Refractive index, Poisson's ratio and band gap of crystals that contain rubidium

This table gives 6 crystals that contain rubidium and their refractive index, Poisson's ratio and band gap. All values come from PBEsol calculations run in VASP.

| crystal | long-wavelength refractive index | Poisson's ratio | band gap (eV) |
|---|---|---|---|
| RbF (rock salt) | 1.46 | 0.287 | 5.62 |
| Cs3RbCl4 (Pm-3m) | 1.57 | 0.299 | 4.76 |
| CsRbICl (P4mm) | 1.61 | 0.298 | 4.10 |
| RbK2TaO8 (I-4) | 1.66 | 0.304 | 3.16 |
| CsRb2Cl3 (P-3m1) | 1.68 | 0.268 | 4.99 |
| Rb3AgCl4 (Pm-3m) | 1.74 | 0.311 | 1.81 |

Crystals with a larger band gap mostly have a lower Poisson's ratio. RbF goes against this tendency when set beside CsRb2Cl3. Its band gap is larger (5.62 eV against 4.99 eV). Its Poisson's ratio is higher (0.287 against 0.268). The Poisson's ratio ranges from 0.268 for CsRb2Cl3 to 0.311 for Rb3AgCl4. Measured band gaps are usually larger than those calculated with PBEsol.